### Computed maximum atomic spin moment and density of states near the Fermi level of films with (110) faces

This log entry collects the maximum atomic spin moment and density of states near the Fermi level of 9 films with (110) faces, calculated at the r2SCAN level in the unnamed plane-wave code. No relaxation was part of these runs. The structures had already been relaxed with PBE.

| crystal | crystal structure | film | max. spin moment of an atom (μB) | DOS within 0.2 eV of the Fermi level (states/eV per atom) |
|---|---|---|---|---|
| Al2CoCu(110) | P4/mmm | 8.2 Å | 1.211 | 0.35 |
| Hf2Fe3Co5(110) | – | 10 Å, Hf at the surface | 3.102 | 0.38 |
| Al2CoNi(110) | P4/mmm | 10.2 Å | 1.073 | 0.44 |
| Mn2CoSi(110) | F-43m | 6.0 Å | 3.563 | 0.56 |
| ScTaFeCo(110) | P4mm | 8.7 Å | 2.016 | 0.66 |
| Fe2NiRu(110) | P4/mmm | 4.2 Å | 3.257 | 0.79 |
| Co(110) | – | 8 Å, Co at the surface | 2.054 | 0.94 |
| Co2Ni(110) | – | 8 Å, Ni at the surface | 1.976 | 0.99 |
| Co2Ir(110) | – | 8 Å, Ir at the surface | 2.006 | 1.05 |

For this set, maximum atomic spin moment shows no obvious dependence on density of states near the Fermi level. At the top of the range sits Co2Ir(110), with a density of states near the Fermi level of 1.05 states/eV per atom. Al2CoCu(110) is at the bottom with 0.35 states/eV per atom.